### Crystals that contain magnesium, computed effective hole mass and band gap

Below are the effective hole mass and band gap of 10 crystals that contain magnesium, each obtained from an LDA calculation in GPAW. All structures had been relaxed with r2SCAN prior to the calculations.

| crystal | hole mass (mₑ) | band gap (eV) |
|---|---|---|
| MgSnS3 (Cm) | 1.0 | 0.759 |
| MgZn2Hg2S5 (Imm2) | 0.3 | 0.868 |
| Mg2GaCuSe4 (I-42m) | 0.4 | 0.886 |
| MgZnSi2As4 (I-4) | 0.2 | 1.003 |
| MgZn3O4 (Cm) | 0.7 | 1.282 |
| MgCd2SeS2 (Imm2) | 0.4 | 1.290 |
| Mg3Zn2CdTe6 (Cm) | 0.3 | 1.354 |
| SrMgTe2 (R-3m) | 0.3 | 1.632 |
| LiMg2InS4 (I-42m) | 0.6 | 2.480 |
| CsMgI3 (P6_3/mmc) | 1.0 | 2.987 |

In this set, the effective hole mass is no guide to the band gap.

Expect band gaps from LDA to be smaller than measured gaps as a rule.